Values: band gaps of 12 crystals that contain sulfur, obtained from r2SCAN calculations run in GPAW 26.7.0. Structures: relaxed with r2SCAN+D3(BJ) before these calculations. The mean atomic mass is not a calculated result but follows from the formula.

```
crystal          mean atomic mass (u)  band gap (eV)
Mo2SeS3 (Cm)                       61          0.932
TiSnS4 (P3m1)                      49          0.716
TaMoS4 (P-6m2)                     68          0.000
NbWS4 (Cm)                         67          0.000
ZrPt3S8 (P-3m1)                    78          0.981
ZrSnS4 (P3m1)                      56          1.347
TaW2MoS8 (P3m1)                    75          0.000
ZrSnS4 (P-3m1)                     56          1.244
ZrHfS4 (C2/m)                      66          1.219
MoSnS4 (P-6m2)                     57          0.210
HfSnS4 (P3m1)                      71          1.497
W2Se3S (Pmc2_1)                   106          1.082
```

No clear link between mean atomic mass and band gap appears in these values. Similar in mean atomic mass, at 67 u and 66 u, NbWS4 and ZrHfS4 differ clearly in band gap, at 0.000 eV and 1.219 eV.